### Computed values for point defects in crystals that contain oxygen: maximum atomic spin moment and maximum gap near the Fermi level

The following table contains the maximum atomic spin moment and maximum gap near the Fermi level of 8 point defects in crystals that contain oxygen. None of the values are measured. They were obtained from calculations with DD-r2SCANH in the unnamed plane-wave code. Before these calculations, the structures had been relaxed with r2SCAN.

| crystal | crystal structure | defect | max. spin moment of an atom (μB) | max. gap near the Fermi level (eV) |
|---|---|---|---|---|
| HfO2 | Pca2_1 | 12.5% Y | 0.5 | 5.322 |
| MoO3 | P2_1/c | Si-doped, cell of 32 atoms | 0.8 | 2.455 |
| GaAgO2 | Pna2_1 | Cd-doped, cell of 32 atoms | 0.3 | 1.117 |
| Ta2O5 | Cmmm | Y-doped, cell of 28 atoms | 0.6 | 3.050 |
| BiFeO3 | R3c | Ta-doped, cell of 30 atoms | 4.0 | 1.668 |
| SnO2 | rutile | 12.5% P | 0.6 | 1.655 |
| SrSc2O4 | Cmcm | Sc vacancy, cell of 41 atoms | 0.9 | 1.915 |
| CaFeSeO | Pnma | Fe interstitial, cell of 33 atoms | 3.4 | 0.945 |

The maximum atomic spin moment ranges from 0.3 μB for Cd-doped GaAgO2 to 4.0 μB for Ta-doped BiFeO3. The maximum atomic spin moment does not follow the maximum gap near the Fermi level in any evident way here. Little separates Ta-doped BiFeO3 and SnO2 with 12.5% P in maximum gap near the Fermi level (1.668 eV and 1.655 eV), but their maximum atomic spin moment clearly differs, at 4.0 μB and 0.6 μB respectively.